The formation energy, mean nearest-neighbour distance and density of states at the Fermi level of crystals of two elements

SIESTA was used to compute the formation energy, mean nearest-neighbour distance and density of states at the Fermi level of 7 crystals of two elements with WC. The table collects the results. The mean atomic mass is bookkeeping. It follows from the formula of each crystal.

```
crystal  structure  formation energy (eV/atom)  mean nearest-neighbour distance (Å)  mean atomic mass (u)  DOS at the Fermi level (states/eV per atom)
NiCu          R-3m                        0.02                                 2.47                 61.12                                         0.78
FeTe     rock salt                        0.55                                 2.71                 91.72                                         2.30
NiCu     CsCl type                        0.09                                 2.42                 61.12                                         1.50
Ga2Se3        R-3c                       -0.46                                 2.56                 75.27                                         0.02
NiCu        P4/nmm                        0.02                                 2.45                 61.12                                         1.28
NiCu          Cmmm                        0.06                                 2.42                 61.12                                         0.79
NiCu       WC type                        0.03                                 2.47                 61.12                                         0.77
```

The density of states at the Fermi level ranges from 0.02 states/eV per atom for Ga2Se3 up to 2.30 states/eV per atom for FeTe. The formation energy and the density of states at the Fermi level tend to rise together. Where the formation energy is higher, the density of states at the Fermi level is usually higher too. NiCu (WC type) and NiCu (P4/nmm) go against the trend. The formation energy is 0.03 eV/atom for NiCu (WC type) and 0.02 eV/atom for NiCu (P4/nmm). But the density of states at the Fermi level is 0.77 states/eV per atom for NiCu (WC type) and 1.28 states/eV per atom for NiCu (P4/nmm), so it is lower for NiCu (WC type).